## Density and mean nearest-neighbour distance: results for crystals that contain hafnium

Calculations with MACE-MPA-0 in MACE gave density and mean nearest-neighbour distance for 8 crystals that contain hafnium, as tabulated below.

| crystal | structure | density (g/cm³) | mean nearest-neighbour distance (Å) |
|---|---|---|---|
| BaZrHfPbO6 | Pmmm | 7.9 | 2.27 |
| Zr4Hf3N7 | C2/m | 9.9 | 2.26 |
| Hf2Ti2AlN5 | Imm2 | 8.8 | 2.13 |
| Hf3W2Si3 | P6_3/mcm | 12.5 | 2.63 |
| CaHfSi2 | Amm2 | 5.9 | 2.63 |
| Hf2Nb3C2N3 | Imm2 | 10.2 | 2.22 |
| Ca3HfTi2O9 | P-3m1 | 4.8 | 2.07 |
| HfVAlC | P-3m1 | 7.8 | 2.29 |

Knowing density gives no clear indication of mean nearest-neighbour distance for these crystals.